Here is what I got for 8 crystals that contain nitrogen. The table lists their density and shear modulus, all calculated with PET-OMAD-S in UPET.

\begin{tabular}{lrrr}
\hline
crystal & structure & density (g/cm³) & shear modulus (GPa) \\
\hline
Sc4GaInN6 & C2/m & 5.58 & 121.1 \\
YSc2InN4 & Cmme & 5.89 & 119.2 \\
GaInSbN & Pm & 6.11 & 13.9 \\
ScIn5N6 & Cm & 6.36 & 47.2 \\
Zr2TaNbN4 & Cm & 9.64 & 149.4 \\
HfTiN2 & Pmmn & 10.14 & 151.9 \\
HfTiWN3 & P3m1 & 12.23 & 96.5 \\
RuWN2 & R-3m & 13.39 & 82.0 \\
\hline
\end{tabular}

The shear modulus ranges from 13.9 GPa for GaInSbN up to 151.9 GPa for HfTiN2. The density tells you little about the shear modulus in this table. I don't see a consistent pattern.